### Density, mean nearest-neighbour distance and net spin moment per atom for a set of crystals that contain tellurium

The density, mean nearest-neighbour distance and net spin moment per atom of 6 crystals that contain tellurium are collected here. Each value is the result of a calculation with PBE+D3(BJ) in GPAW.

```
crystal	structure	density (g/cm³)	mean nearest-neighbour distance (Å)	net moment per atom (μB)
VMoTeSeS2	P3m1	6.11	2.451	0.11
VWTe2S2	P3m1	7.62	2.489	0.12
VWTe2SeS	P3m1	7.99	2.531	0.14
VBiTe4	Pmn2_1	7.46	2.751	0.17
CeTe3	Cmcm	7.33	3.145	0.17
VInTe3	P3m1	6.20	2.768	0.40
```

Crystals with a larger mean nearest-neighbour distance tend to have a larger net spin moment per atom as well. Not every crystal fits. CeTe3 has the larger mean nearest-neighbour distance (3.145 Å, against 2.768 Å for VInTe3) but the smaller net spin moment per atom (0.17 μB, against 0.40 μB).

These are calculated crystals, and the calculations do not show that all of them can be made. Some have never existed outside of paper.